# Crystals with the chalcopyrite structure: volume per atom and c/a ratio

The table lists 8 crystals with the chalcopyrite structure with their volume per atom and c/a ratio. I calculated all values with PBEsol in the unnamed plane-wave code.

| crystal | volume per atom (Å³) | c/a |
|---|---|---|
| GaAgSe2 | 24.29 | 1.88 |
| AgGaS2 | 20.96 | 1.86 |
| ZnSnAs2 | 25.02 | 2.01 |
| ZnSiP2 | 18.71 | 1.95 |
| CuCrO2 | 11.31 | 2.14 |
| ZnGeP2 | 19.69 | 1.97 |
| CdGeAs2 | 24.96 | 1.90 |
| AgInTe2 | 33.00 | 1.99 |

There is no evident trend connecting the c/a ratio with the volume per atom in these data. I find the largest c/a ratio for CuCrO2 (2.14) and the smallest for AgGaS2 (1.86). Mean c/a ratio: 1.91 for the 3 crystals that contain silver, 1.99 for all others.